# Calculated volumes per atom of crystals of four elements

This table holds volumes per atom for 10 crystals of four elements. The calculations used optB88-vdW as implemented in SIESTA 5.4.2. The column with mean atomic mass needs no calculation. The formula fixes it.

| crystal | volume per atom (Å³) | mean atomic mass (u) |
|---|---|---|
| GaInAsP (Pmm2) | 25.5 | 73 |
| Al2GaInP4 (Pm) | 22.5 | 45 |
| Ge2Sb4Te5Se3 (R3m) | 29.8 | 108 |
| NaMn2InTe4 (I-42m) | 34.4 | 95 |
| ScV2N2Cl (P-6m2) | 12.5 | 35 |
| ZnIn2Ag2S5 (P3m1) | 25.8 | 67 |
| Ti6Nb2Si7Ge (Pmmm) | 15.5 | 46 |
| SrNb2PbO6 (P4/mmm) | 13.6 | 58 |
| Mn2CdHgS4 (P3m1) | 24.2 | 69 |
| Sr2HfPbO6 (C2/m) | 14.7 | 66 |

In volume per atom, ScV2N2Cl sits at the bottom with 12.5 Å³. NaMn2InTe4 sits at the top with 34.4 Å³. A higher mean atomic mass tends to go with a larger volume per atom. Not all crystals follow this. SrNb2PbO6 has a higher mean atomic mass than Al2GaInP4, 58 u against 45 u. Its volume per atom, 13.6 Å³, is still smaller than the 22.5 Å³ of Al2GaInP4. The mean volume per atom is 27.1 Å³ for the 4 crystals that contain indium and 18.4 Å³ for the rest.